### Density and volume per atom across crystals of space group Pnma

Here are 11 crystals of space group Pnma. Their density and volume per atom were calculated with PBE+D3(BJ) in the unnamed code. The mean atomic mass needs no calculation, just the formula.

```
crystal,density (g/cm³),volume per atom (Å³),mean atomic mass (u)
HCCl3,1.889,20.98,24
TiSi,4.408,14.30,38
NiSi,6.105,11.80,43
Ni2Si,7.575,10.63,48
GeS,4.070,21.36,52
SnS,5.271,23.75,75
GeSe,5.350,23.53,76
Sb2Se3,6.035,26.44,96
SnSe,6.234,26.33,99
PtGe,13.646,16.29,134
Bi,10.594,32.76,209
```

Where the mean atomic mass is higher, the density is mostly higher as well. Compare SnS and NiSi: the mean atomic mass of SnS is higher (75 u against 43 u), while its density is lower (5.271 g/cm³ against 6.105 g/cm³). More room per atom explains it: 23.75 Å³ for SnS against 11.80 Å³ for NiSi. As density is mean atomic mass divided by volume per atom, this outweighs the heavier atoms of SnS. PtGe tops the table in density with 13.646 g/cm³, while HCCl3 sits at the bottom with 1.889 g/cm³.